For 17 crystals that contain magnesium we calculated the volume per atom and net spin moment per atom with PBE, using VASP 6.6.1. The results are collected in the table below. Mean atomic masses were computed from the chemical formulae and do not depend on the calculations.

\begin{tabular}{lrrrr}
\hline
crystal & structure & mean atomic mass (u) & volume per atom (Å³) & net moment per atom (μB) \\
\hline
MgCo7O8 & P3m1 & 35.30 & 11.82 & 1.3 \\
MgMn6Ga2Sn4 & P6/mmm & 74.48 & 16.78 & 1.1 \\
LuMg2Co9 & P6\_3/mmc & 62.83 & 13.33 & 1.1 \\
MgCo2O3 & Imm2 & 31.69 & 11.90 & 1.0 \\
Mg2Mn5GeC2 & P4/mbm & 42.00 & 11.39 & 0.9 \\
MgFe3B2 & P6\_422 & 35.58 & 10.35 & 0.8 \\
Y2MgFe2 & P4/mbm & 62.76 & 21.14 & 0.7 \\
PrMg3 & Fm-3m & 53.46 & 25.39 & 0.6 \\
Ba2MgIrO6 & Fm-3m & 58.72 & 13.66 & 0.3 \\
MgCdCu2O4 & Pm & 40.98 & 12.95 & 0.2 \\
MgMn4Ge & Pmc2\_1 & 52.78 & 13.77 & 0.1 \\
MgRuO3 & Pnma & 34.67 & 10.22 & 0.0 \\
MgMn6P4 & Amm2 & 43.44 & 12.29 & 0.0 \\
Mg2FeCuSb2 & Pnma & 68.59 & 19.55 & 0.0 \\
Mg2Fe5GeC2 & P4/mbm & 42.45 & 10.72 & 0.0 \\
Li8MgCo4Hg3 & P-42m & 57.33 & 15.17 & 0.0 \\
Mg6Ni16Ge7 & Fm-3m & 54.94 & 13.22 & 0.0 \\
\hline
\end{tabular}

With mean atomic masses of 42.00 u and 42.45 u, Mg2Mn5GeC2 and Mg2Fe5GeC2 are nearly matched, but the net spin moment per atom of Mg2Mn5GeC2 is 0.9 μB and that of Mg2Fe5GeC2 is 0.0 μB. Within this set, the net spin moment per atom does not vary with the mean atomic mass in any systematic way. The densities reported here are likely to be slightly low, since PBE usually gives volumes slightly larger than measured. Whether all of these crystals can be prepared is not something the present calculations can decide, and several exist only on paper.